The following table gives defect formation energy, outward shift of the neighbours and maximum shift of a host atom for 8 germanium vacancies, as calculated by MACE at the MACE-MPA-0 level.

| crystal | crystal structure | defect | defect formation energy (eV) | mean outward shift of neighbours (Å) | max. shift of a host atom (Å) |
|---|---|---|---|---|---|
| Ge2Sn5C3 | P3m1 | Ge vacancy (site 1 of 2), cell of 29 atoms | -0.40 | -0.30 | 0.367 |
| Ge9Sn | R3m | Ge vacancy (site 3 of 9), cell of 29 atoms | 0.54 | -0.41 | 0.472 |
| Ge11C | P3m1 | Ge vacancy (site 6 of 11), cell of 35 atoms | 0.90 | 0.51 | 0.815 |
| SiGe | R3m | Ge vacancy (next to 1 Ge and 3 Si), +0.5% biaxial strain in the (0001) plane, cell of 31 atoms | 2.42 | -0.31 | 0.515 |
| Si3Ge3Sn | Imm2 | Ge vacancy (site 3 of 6), cell of 27 atoms | 2.43 | -0.22 | 0.790 |
| Si2Ge | C2/m | Ge vacancy, cell of 35 atoms | 2.54 | -0.27 | 0.280 |
| HfSi2Ge2SnN8 | P1 | Ge vacancy (site 1 of 2), cell of 27 atoms | 4.77 | 0.37 | 0.997 |
| Ge2SiN4 | I-42d | Ge vacancy, cell of 27 atoms | 7.11 | 0.14 | 0.708 |

Maximum shift of a host atom and outward shift of the neighbours tend to rise together across the table. The tendency does not hold for the Ge vacancy in Ge9Sn compared with the Ge vacancy in Si2Ge. Although the Ge vacancy in Ge9Sn has the larger maximum shift of a host atom (0.472 Å, against 0.280 Å for the Ge vacancy in Si2Ge), its outward shift of the neighbours of -0.41 Å is smaller than the -0.27 Å of the Ge vacancy in Si2Ge. The largest value of outward shift of the neighbours belongs to the Ge vacancy in Ge11C (0.51 Å), the smallest to the Ge vacancy in Ge9Sn (-0.41 Å).

Each defect is neutral, and its energy is computed for atoms exchanged with the pure elements.